## Band gaps for a set of crystals that contain nitrogen

Listed here are band gaps for 19 crystals that contain nitrogen. They were obtained from calculations with VASP 6.6.1 at the mBJ level. All calculations used geometries relaxed beforehand with PBE. Mean atomic masses in the table are derived from the formulae, not from the calculations. The results say nothing about whether every crystal listed can be produced. Some of them exist only on paper.

```
crystal,structure,mean atomic mass (u),band gap (eV)
Ge2SiN4,R3m,32.8,3.2
YAlN2,P3m1,36.0,2.9
Hf3Si3N8,R3,52.3,3.8
Ga2InN3,P-3m1,49.4,1.8
ScAlN2,R-3m,25.0,1.8
AlGaPN,R3m,35.4,0.0
TiSi2N4,I-42d,22.9,2.7
K2Li2HfTiN4,I-42m,37.4,3.0
Y2Sc3Ga2N7,Imm2,39.3,1.7
ZrSiN2O,Cm,32.7,3.8
AlGa4InN6,P3m1,42.1,2.0
Al4GaN5,R3m,24.8,4.0
YAlGaN3,P3m1,37.9,2.0
Lu2Al3N5,Immm,50.1,2.8
Si2GeN4,Pm,26.4,4.6
Sc3BN4,Amm2,25.2,1.3
AlGaIn6N8,Cm,56.1,1.2
Ge2SnN4,R3m,45.7,1.8
Sc5InN6,C2/m,35.3,1.6
```

The largest band gap in the table belongs to Si2GeN4 (4.6 eV), the smallest to AlGaPN (0.0 eV). The band gap and the mean atomic mass show no consistent trend with respect to each other here.